Listed here are 9 crystals of 5 elements with their volume per atom, formation energy and density, each obtained from a MACE-MPA-0 calculation in MACE.

\begin{tabular}{lrrrr}
\hline
crystal & structure & volume per atom (Å³) & formation energy (eV/atom) & density (g/cm³) \\
\hline
Ga4B2SbAsP4 & C222 & 18.793 & -0.095 & 4.573 \\
AlGa3InAs4P & Cm & 24.113 & -0.362 & 4.694 \\
YCd4SbS2O2 & P4/mmm & 21.965 & -0.846 & 5.719 \\
ZrHfTi2Cr2N6 & C2 & 10.105 & -1.288 & 7.579 \\
Sc2AlGaS5O & Cm & 18.747 & -1.552 & 3.215 \\
HfSi2Ge2Sn3O16 & Pmm2 & 10.654 & -2.194 & 6.443 \\
ZrHfSiSnO8 & Pmmm & 11.739 & -2.794 & 6.419 \\
SrLi2TaNbO7 & P4/nmm & 12.411 & -2.864 & 5.434 \\
BaHfTiSnO6 & F-43m & 13.617 & -2.920 & 7.053 \\
\hline
\end{tabular}

Looking across the table, density tends to fall as volume per atom rises, although the trend is not strict. For AlGa3InAs4P and Sc2AlGaS5O, things go the other way: AlGa3InAs4P leads in volume per atom with 24.113 Å³ against 18.747 Å³, but its density is higher, at 4.694 g/cm³ compared with 3.215 g/cm³. Despite a larger volume per atom, AlGa3InAs4P is denser than Sc2AlGaS5O. Its atoms weigh 68.16 u on average, those of Sc2AlGaS5O only 36.29 u, and with density being mean atomic mass over volume per atom, this explains the result.